**Calculated band gap, ionisation energy and mean nearest-neighbour distance of films that contain cadmium**

Using the unnamed code with PBEsol, I calculated the band gap, ionisation energy and mean nearest-neighbour distance of 12 films that contain cadmium, and these are the values.

| crystal | crystal structure | film | band gap (eV) | ionisation energy (eV) | mean nearest-neighbour distance (Å) |
|---|---|---|---|---|---|
| K2ZnCdBi2(11-20) | P-6m2 | 9.6 Å | 0.629 | 3.857 | 2.9400 |
| CdHg4Te4Se(11-20) | R3m | 9.1 Å | 0.713 | 5.027 | 2.7148 |
| Cd4HgTe5(100) | I-4 | 10.3 Å | 0.989 | 5.155 | 2.7165 |
| MgCd3Te4(11-20) | R3m | 6.9 Å | 1.711 | 5.359 | 2.7590 |
| CdSiP2(110) | I-42d | 10.0 Å | 1.034 | 5.484 | 2.2960 |
| Mg2Cd2HgTeSe4(100) | C2 | 4.8 Å | 1.336 | 5.712 | 2.5275 |
| CdHg2Se2S(100) | Cmc2_1 | 6.4 Å | 1.466 | 5.812 | 2.5580 |
| Zn4CdS5(11-20) | R3m | 3.8 Å | 2.578 | 6.075 | 2.2595 |
| Zn2CdHgS4(11-20) | P3m1 | 3.9 Å | 2.395 | 6.136 | 2.2919 |
| Mg2CdSe3(010) | Cc | 12.7 Å | 2.111 | 6.179 | 2.5477 |
| Mg2CdSeS2(010) | Cmc2_1 | 7.1 Å | 2.488 | 6.255 | 2.4160 |
| CdSnO3(11-20) | R-3 | 11.0 Å | 1.125 | 6.869 | 2.0693 |

The band gap ranges from 0.629 eV for K2ZnCdBi2(11-20) to 2.578 eV for Zn4CdS5(11-20). Crystals with a higher ionisation energy mostly have a larger band gap as well.

One exception is CdSnO3(11-20): its ionisation energy is higher than that of Zn4CdS5(11-20) (6.869 eV against 6.075 eV), yet its band gap is smaller (1.125 eV against 2.578 eV). The mean band gap is 2.232 eV for the 4 crystals that contain sulfur and 1.206 eV for the remaining ones.